We calculated the maximum atomic spin moments of 13 crystals that contain oxygen. The method was PBE, and the runs were done in SIESTA 5.4.2. The geometries were fixed in advance. They had been relaxed with PBEsol. The mean atomic mass is given by the composition. The calculations do not produce it.

| crystal | mean atomic mass (u) | max. spin moment of an atom (μB) |
|---|---|---|
| MgCuO2 (R-3m) | 29.96 | 0.59 |
| MgMn4CuO8 (F-43m) | 31.11 | 2.17 |
| Cr2FeO4 (spinel) | 31.98 | 3.40 |
| Mn2CdSiO6 (P-3m1) | 34.64 | 3.59 |
| Sr2FeCoO6 (P4/mmm) | 38.60 | 2.79 |
| ZnNiO2 (P3m1) | 39.02 | 1.29 |
| LaScFe2O6 (R32) | 39.16 | 2.62 |
| Hf2TiVO8 (P-4m2) | 48.65 | 1.06 |
| TaCrO4 (Cmmm) | 49.49 | 2.73 |
| Hf2TiNbO8 (Cmm2) | 52.15 | 0.45 |
| Hf2TiMoO8 (P-42m) | 52.40 | 1.47 |
| Sr3FeIrO6 (R-3c) | 55.17 | 3.79 |
| Ba2RuPbO6 (P4/mmm) | 67.89 | 1.81 |

- Sr3FeIrO6 has the largest maximum atomic spin moment here, 3.79 μB. Hf2TiNbO8 has the smallest, 0.45 μB.
- Put the maximum atomic spin moment next to the mean atomic mass. No clear pattern shows up in this set.
- Look at the 3 crystals that contain hafnium. On average their maximum atomic spin moment is 0.99 μB. For the rest it is 2.48 μB.